I calculated the density and mean nearest-neighbour distance of 16 crystals that contain tantalum with vdW-DF3-opt1 in Quantum ESPRESSO 7.5. The results are in the table. The mean atomic masses are taken from the formulas and were not calculated.

| crystal | structure | mean atomic mass (u) | density (g/cm³) | mean nearest-neighbour distance (Å) |
|---|---|---|---|---|
| TiTa | P-6m2 | 114.4 | 10.87 | 2.86 |
| TaPd | P4/nmm | 143.7 | 14.66 | 2.69 |
| TaNb2Al7Co2 | Cm | 56.1 | 6.30 | 2.63 |
| TiTa | P-3m1 | 114.4 | 10.88 | 2.85 |
| Ta2V | I4/mmm | 137.6 | 14.14 | 2.71 |
| TaV2 | cubic Laves | 94.3 | 10.70 | 2.64 |
| Y2TaN3O | Immm | 59.5 | 7.34 | 2.06 |
| TaPd | CsCl type | 143.7 | 14.51 | 2.77 |
| Ta2PdO6 | Cmmm | 62.7 | 8.75 | 1.97 |
| TaNb2Al7Ni2 | Cm | 56.1 | 6.23 | 2.64 |
| TaNb2Ge6 | C222 | 89.2 | 9.26 | 2.66 |
| Ta2Nb4C3 | P-3m1 | 85.5 | 10.26 | 2.19 |
| TaNb2Al7Cu2 | Cm | 56.9 | 6.19 | 2.65 |
| Ta2PdO6 | P4_2/mnm | 62.7 | 8.70 | 2.00 |
| Zr2TaGe6 | C222 | 88.8 | 8.62 | 2.71 |
| ZrTaV4 | F-43m | 79.3 | 8.63 | 2.68 |

In most cases, the crystal with the higher mean atomic mass also has the larger mean nearest-neighbour distance. Ta2PdO6 (Cmmm) and TaNb2Al7Co2 go against this. The mean atomic mass of Ta2PdO6 (Cmmm) is higher (62.7 u against 56.1 u), but its mean nearest-neighbour distance is smaller (1.97 Å against 2.63 Å). The mean nearest-neighbour distance ranges from 1.97 Å for Ta2PdO6 (Cmmm) to 2.86 Å for TiTa (P-6m2).